## Maximum atomic spin moment and maximum gap near the Fermi level across a set of point defects in crystals that contain magnesium

This table covers 8 point defects in crystals that contain magnesium. For each crystal it gives maximum atomic spin moment and maximum gap near the Fermi level. The values come from HSE06+D3(BJ) calculations run in VASP. The structures used here come from a prior relaxation with PBE.

\begin{tabular}{lrrrr}
\hline
crystal & crystal structure & defect & max. spin moment of an atom (μB) & max. gap near the Fermi level (eV) \\
\hline
MgAlGaO4 & R3m & 25\% N & 0.718 & 1.1 \\
MgZnCl4 & – & 25\% Cu, sheet & 0.657 & 3.1 \\
MgZnSe2 & P3m1 & Sb-doped, cell of 32 atoms & 0.344 & 1.0 \\
Mg3Se2S & P3m1 & Sb-doped, cell of 24 atoms & 0.342 & 1.8 \\
MgSiN2 & Pna2\_1 & 25\% B & 0.313 & 4.3 \\
MgTe & zinc blende & 3.7\% Sb & 0.258 & 1.2 \\
Mg3ZnO4 & R-3m & Zn vacancy, cell of 31 atoms & 0.253 & 4.5 \\
MgSnP2 & P3m1 & O-doped, cell of 36 atoms & 0.060 & 0.7 \\
\hline
\end{tabular}

Of all crystals in the table, MgAlGaO4 with 25% N has the largest maximum atomic spin moment, with 0.718 μB. O-doped MgSnP2 has the smallest, with 0.060 μB. No clear tendency links the maximum atomic spin moment to the maximum gap near the Fermi level in these data.